### Table of effective electron mass, volume per atom and effective hole mass for crystals that contain silver

With PBEsol in VASP 6.6.1, we calculate the effective electron mass, volume per atom and effective hole mass of 8 crystals that contain silver and list them below.

<table>
<tr><th>crystal</th><th>structure</th><th>electron mass (mₑ)</th><th>volume per atom (Å³)</th><th>hole mass (mₑ)</th></tr>
<tr><td>CrAgS2</td><td>R3m</td><td>0.649</td><td>17.420</td><td>0.8</td></tr>
<tr><td>Zn2GaAgO4</td><td>P2/m</td><td>0.414</td><td>11.264</td><td>0.6</td></tr>
<tr><td>TaAgS3</td><td>R3c</td><td>0.411</td><td>19.591</td><td>1.0</td></tr>
<tr><td>CrAgS2</td><td>R-3m</td><td>0.531</td><td>18.539</td><td>2.2</td></tr>
<tr><td>MgAg2SiS4</td><td>I-4</td><td>0.220</td><td>21.043</td><td>1.1</td></tr>
<tr><td>ScInAg2S4</td><td>I-4</td><td>0.346</td><td>23.535</td><td>2.0</td></tr>
<tr><td>Al3AgAs2Se2</td><td>P-4m2</td><td>0.121</td><td>23.553</td><td>0.3</td></tr>
<tr><td>CdAg2SiS4</td><td>I-42m</td><td>0.172</td><td>21.576</td><td>0.9</td></tr>
</table>

Crystals with a larger effective electron mass mostly have a smaller volume per atom. CrAgS2 (R3m) and Zn2GaAgO4 break the tendency. The effective electron mass is larger for CrAgS2 (R3m) (0.649 mₑ, against 0.414 mₑ), while the volume per atom is larger for CrAgS2 (R3m) (17.420 Å³, against 11.264 Å³). Compare Zn2GaAgO4 and TaAgS3. Their effective electron mass nearly matches (0.414 mₑ, 0.411 mₑ), while the volume per atom clearly differs (11.264 Å³, 19.591 Å³). The volume per atom ranges from 11.264 Å³ for Zn2GaAgO4 to 23.553 Å³ for Al3AgAs2Se2.